**Maximum atomic spin moment and density of states near the Fermi level of point defects in crystals that contain chromium**

PBE calculations in VASP 6.6.1 supply the maximum atomic spin moment and density of states near the Fermi level for the 10 point defects in crystals that contain chromium of this table.

```
crystal,crystal structure,defect,max. spin moment of an atom (μB),DOS within 0.4 eV of the Fermi level (states/eV per atom)
NaCrN2,I-42d,"Na-on-Cr antisite, cell of 32 atoms",0.687,0.247
HfTiCrN3,Imm2,"Hf vacancy, cell of 29 atoms",2.485,0.285
ZrHfCrN3,P3m1,"V-doped, cell of 36 atoms",2.281,0.319
CrH2,fluorite,"Sn-doped, cell of 24 atoms",2.788,0.411
CrMo3N4,P-6m2,"Mn-doped, cell of 32 atoms",2.535,0.549
CrTe,rock salt,"Fe-doped, cell of 32 atoms",3.691,0.555
MnCrSb2,P-3m1,25% V,3.164,0.677
CrSb2,I4/mcm,"Cr vacancy, cell of 23 atoms",2.625,0.680
TiCrB,P-62m,16.7% Cl,1.059,0.726
Ti4CrFe2Ni,R3m,"Cr-on-Ni antisite, cell of 32 atoms",1.534,0.880
```

No clear link between the density of states near the Fermi level and the maximum atomic spin moment appears in these data.